**Calculated ionisation energy and band gap of films with (110) faces**

We calculated the ionisation energy and band gap of 13 films with (110) faces with MS2. The calculations used GPAW. The table gives the results. We used structures relaxed with PBE.

| crystal | crystal structure | film | ionisation energy (eV) | band gap (eV) |
|---|---|---|---|---|
| LiZnN(110) | half-Heusler | 10.4 Å | 3.760 | 0.5 |
| PbTe(110) | rock salt | 11.6 Å | 4.726 | 0.4 |
| Ga2SbP(110) | Pmn2_1 | 10.7 Å | 5.032 | 1.1 |
| AlCuTe2(110) | I-42d | 10.8 Å | 5.170 | 1.1 |
| GaAs(110) | zinc blende | 8.2 Å | 5.174 | 1.2 |
| AlAs(110) | zinc blende | 18.2 Å | 5.622 | 1.3 |
| GaP(110) | zinc blende | 7.8 Å | 5.652 | 1.5 |
| KCl(110) | CsCl type | 16.3 Å | 5.774 | 4.8 |
| AlP(110) | zinc blende | 5.8 Å | 5.785 | 0.7 |
| ZrSnSe4(110) | Imma | 5.4 Å | 5.880 | 1.0 |
| ZnS(110) | zinc blende | 9.6 Å | 6.258 | 2.7 |
| LiGaS2(110) | I-42d | 10.0 Å | 6.557 | 3.2 |
| Cs2GeF6(110) | Fm-3m | 13.0 Å | 8.221 | 6.3 |

The band gap ranges from 0.4 eV for PbTe(110) to 6.3 eV for Cs2GeF6(110). Crystals with a larger band gap tend to have a higher ionisation energy.

An exception is GaAs(110). Its band gap of 1.2 eV is larger than the 0.7 eV of AlP(110). Its ionisation energy of 5.174 eV is lower than the 5.785 eV of AlP(110). Likewise, AlAs(110) has a larger band gap than ZrSnSe4(110) (1.3 eV vs. 1.0 eV) but a lower ionisation energy (5.622 eV vs. 5.880 eV).